**Band gaps of crystals of space group I-42d**

Calculations with PBE+D3(BJ) in VASP 6.6.1 gave the band gaps of 6 crystals of space group I-42d, which are collected in the table. The crystal structures had been relaxed beforehand with a different method, PBEsol. The column for mean atomic mass is obtained from the formula of each crystal and not from the calculations.

```json
[
  {"crystal": "TlCuSe2", "mean atomic mass (u)": 106.47, "band gap (eV)": 0.000},
  {"crystal": "CdGeAs2", "mean atomic mass (u)": 83.72, "band gap (eV)": 0.000},
  {"crystal": "GaCuSe2", "mean atomic mass (u)": 72.80, "band gap (eV)": 0.159},
  {"crystal": "GaAgSe2", "mean atomic mass (u)": 83.88, "band gap (eV)": 0.286},
  {"crystal": "ZnCdTe2", "mean atomic mass (u)": 108.25, "band gap (eV)": 1.027},
  {"crystal": "SiO2", "mean atomic mass (u)": 20.03, "band gap (eV)": 5.840}
]
```

Of the crystals listed, 3 contain selenium. Their mean band gap is 0.148 eV, while that of the others is 2.289 eV. No clear connection between the mean atomic mass and the band gap is apparent in these data.